## Computed lattice parameter a and band gap of selected crystals of the ReO3 type that contain fluorine

This table holds calculated lattice parameter a and band gap for 8 crystals of the ReO3 type that contain fluorine. The calculations used PBEsol as implemented in VASP. The mean atomic mass is not a calculated result. It follows from the formula.

\begin{tabular}{lrrr}
\hline
crystal & a (Å) & band gap (eV) & mean atomic mass (u) \\
\hline
BiF3 & 4.5163 & 2.96 & 66.49 \\
LuF3 & 4.2664 & 6.10 & 57.99 \\
InF3 & 4.1453 & 3.75 & 42.95 \\
YF3 & 4.3308 & 7.32 & 36.48 \\
CoF3 & 3.7414 & 0.00 & 28.98 \\
TiF3 & 3.9047 & 0.00 & 26.22 \\
ScF3 & 4.0265 & 6.21 & 25.49 \\
AlF3 & 3.6081 & 7.56 & 20.99 \\
\hline
\end{tabular}

Where the lattice parameter a is larger, the mean atomic mass is usually higher too. ScF3 runs against this: its lattice parameter a is larger than that of CoF3 (4.0265 Å against 3.7414 Å), yet its mean atomic mass is lower (25.49 u against 28.98 u). The largest lattice parameter a belongs to BiF3, at 4.5163 Å. The smallest lattice parameter a belongs to AlF3, at 3.6081 Å.